### Computed density of states near the Fermi level and work function of films with (111) faces

The table below lists density of states near the Fermi level and work function for 8 films with (111) faces. All values were calculated with r2SCAN in GPAW 26.7.0. Structures were not relaxed in these runs. They had been relaxed earlier with PBEsol.

| crystal | crystal structure | film | DOS within 0.2 eV of the Fermi level (states/eV per atom) | work function (eV) |
|---|---|---|---|---|
| Rh(111) | fcc | 6.5 Å | 1.53 | 5.009 |
| ZrTi(111) | – | 10 Å, Ti at the surface | 1.20 | 3.806 |
| Ta(111) | bcc | 7.6 Å | 1.15 | 3.795 |
| Te(111) | Pm-3m | 3.6 Å | 0.74 | 4.082 |
| Co(111) | fcc | 14.0 Å | 0.69 | 5.128 |
| RuGe2(111) | – | 14 Å, Ge at the surface | 0.64 | 4.722 |
| Li3As(111) | Cu3Au type | 11.4 Å | 0.40 | 3.817 |
| Cu(111) | fcc | 12.4 Å | 0.30 | 4.897 |

There is no clear trend between the work function and the density of states near the Fermi level here. With 3.806 eV and 3.817 eV, ZrTi(111) and Li3As(111) match in work function. In density of states near the Fermi level they differ, at 1.20 states/eV per atom and 0.40 states/eV per atom. The density of states near the Fermi level ranges from 0.30 states/eV per atom for Cu(111) to 1.53 states/eV per atom for Rh(111).